The table lists the calculated band gaps of 8 crystals of space group P2/m, obtained with HSE06 in the unnamed plane-wave code. The calculations use structures previously relaxed with PBE. Mean atomic masses are obtained from the formulas alone and are not results of the calculations.

<table>
<tr><th>crystal</th><th>mean atomic mass (u)</th><th>band gap (eV)</th></tr>
<tr><td>Mg3HgO4</td><td>42</td><td>1.380</td></tr>
<tr><td>Mg3Zn3N4</td><td>33</td><td>1.832</td></tr>
<tr><td>ScAlIn2N4</td><td>45</td><td>1.857</td></tr>
<tr><td>Ge4Te2SeS</td><td>82</td><td>0.496</td></tr>
<tr><td>Zr3GeO8</td><td>40</td><td>3.882</td></tr>
<tr><td>BiSb</td><td>165</td><td>0.000</td></tr>
<tr><td>Mg3CdO4</td><td>31</td><td>3.332</td></tr>
<tr><td>Mg3ZnO4</td><td>25</td><td>4.505</td></tr>
</table>

In the table, the largest band gap belongs to Mg3ZnO4 (4.505 eV) and the smallest band gap to BiSb (0.000 eV). The crystals with a larger band gap mostly have a lower mean atomic mass.

One exception is ScAlIn2N4, whose band gap (1.857 eV) is larger than that of Mg3HgO4 (1.380 eV) while its mean atomic mass (45 u) is higher than that of Mg3HgO4 (42 u). Going down the group in Mg3ZnO4 4.505 eV, Mg3CdO4 3.332 eV, Mg3HgO4 1.380 eV, with only one element replaced, the band gap decreases throughout. The mean band gap is 3.275 eV for the 4 crystals that contain oxygen and 1.046 eV for the others.